This section records the change in volume per atom and distance to the site's neighbours calculated for 8 point defects in crystals that contain tantalum. All values came from EAM calculations carried out in LAMMPS 22 Jul 2025.

```
crystal  crystal structure                      defect  change in volume (%)  mean distance to neighbours (Å)
TaCo3           Cu3Au type                       25% W                  -0.2                             2.59
TaCo2          cubic Laves  Fe-doped, cell of 24 atoms                   0.0                             2.40
TaNi3                 Pmmn  Ti-doped, cell of 32 atoms                   0.4                             2.59
Ta2W2Mo                R3m  Ag-doped, cell of 35 atoms                   0.6                             2.81
TiTaMo2            Heusler  Mg-doped, cell of 32 atoms                   0.7                             2.82
TiTaNi4              F-43m  Zr-doped, cell of 24 atoms                   0.7                             2.84
TiTaAl6             P4/mmm  Pb-doped, cell of 32 atoms                   7.1                             3.11
TaMo5                 Cmmm                      10% Pb                   7.7                             2.86
```

The change in volume per atom ranged from -0.2 % for TaCo3 with 25% W to 7.7 % for TaMo5 with 10% Pb. The distance to the site's neighbours and the change in volume per atom generally rose together: a larger distance to the site's neighbours mostly went with a larger change in volume per atom. Compared with Fe-doped TaCo2, TaCo3 with 25% W had a larger distance to the site's neighbours, 2.59 Å against 2.40 Å, and yet a smaller change in volume per atom, -0.2 % against 0.0 %, contrary to the tendency.